Crystals of four elements, calculated shear modulus, volume per atom and formation energy

We ran MACE-MPA-0 calculations in MACE for 9 crystals of four elements. The table shows the resulting shear modulus, volume per atom and formation energy.

| crystal | structure | shear modulus (GPa) | volume per atom (Å³) | formation energy (eV/atom) |
|---|---|---|---|---|
| YSc2InN4 | P4mm | 115.60 | 12.82 | -1.29 |
| Si7GeSnC7 | R3m | 82.56 | 12.33 | 0.18 |
| MgSc4ZnO8 | F-43m | 70.24 | 12.25 | -3.24 |
| Ti2NiMoSi4 | Pm | 67.01 | 14.06 | -0.48 |
| TiNi2MoSi4 | P2/m | 58.38 | 13.22 | -0.42 |
| CdSi2GeO7 | C2 | 55.82 | 11.28 | -2.28 |
| Y2ZrCdO6 | P2_1/c | 48.89 | 14.23 | -3.05 |
| Al5Ga3As7P | Cm | 35.73 | 23.13 | -0.45 |
| LiLaCdP2 | Pmmm | 26.52 | 20.27 | -0.74 |

On the whole, the volume per atom is smaller in crystals whose shear modulus is higher. YSc2InN4 breaks the pattern when set beside CdSi2GeO7. Its shear modulus is higher (115.60 GPa against 55.82 GPa). Its volume per atom, however, is larger (12.82 Å³ against 11.28 Å³). Of all entries, YSc2InN4 has the highest shear modulus, 115.60 GPa. LiLaCdP2 has the lowest one, 26.52 GPa.